## Calculated ionisation energy, minimum direct gap and electron affinity of films with (110) faces

The table below lists the ionisation energy, minimum direct gap and electron affinity of 17 films with (110) faces, calculated at the r2SCAN level with GPAW.

\begin{tabular}{lrrrrr}
\hline
crystal & crystal structure & film & ionisation energy (eV) & minimum direct gap (eV) & electron affinity (eV) \\
\hline
NbN(110) & I4\_1md & 5.1 Å & 2.961 & 0.39 & 2.702 \\
SrCaPCl(110) & P4/mmm & 15.2 Å & 3.425 & 0.96 & 2.464 \\
Mg2Ge(110) & antifluorite & 13.5 Å & 3.978 & 0.75 & 3.332 \\
TiRuTe(110) & half-Heusler & 6.4 Å & 4.033 & 0.25 & 3.786 \\
TlCuSe2(110) & I-42d & 6.2 Å & 5.088 & 0.34 & 4.746 \\
CsYHgSe3(110) & Cmcm & 8.1 Å & 5.392 & 2.66 & 2.784 \\
Ba2YTaO6(110) & Fm-3m & 8.9 Å & 5.443 & 2.63 & 2.810 \\
CuSi2N3(110) & Cmc2\_1 & 4.7 Å & 5.483 & 3.13 & 2.406 \\
HgSe(110) & zinc blende & 13.0 Å & 5.519 & 0.57 & 4.954 \\
NaI(110) & rock salt & 6.8 Å & 5.686 & 3.66 & 2.022 \\
CsCl(110) & CsCl type & 5.6 Å & 5.713 & 5.13 & 0.582 \\
RbNaF2(110) & P4/mmm & 7.9 Å & 5.770 & 5.20 & 0.572 \\
KCl(110) & rock salt & 6.6 Å & 5.927 & 4.92 & 1.006 \\
BeS(110) & zinc blende & 20.7 Å & 6.731 & 3.76 & 3.379 \\
CaBrCl(110) & P2/m & 10.6 Å & 7.152 & 5.15 & 2.001 \\
HfSnO4(110) & I4\_1md & 7.2 Å & 8.056 & 2.95 & 5.111 \\
Rb2SiF6(110) & Fm-3m & 9.1 Å & 8.495 & 7.61 & 0.885 \\
\hline
\end{tabular}

In general, a larger minimum direct gap goes along with a smaller electron affinity in this set. For HfSnO4(110) and NbN(110) the tendency does not hold. With 2.95 eV, the minimum direct gap of HfSnO4(110) is larger than the 0.39 eV of NbN(110), yet its electron affinity, 5.111 eV, is larger than 2.702 eV.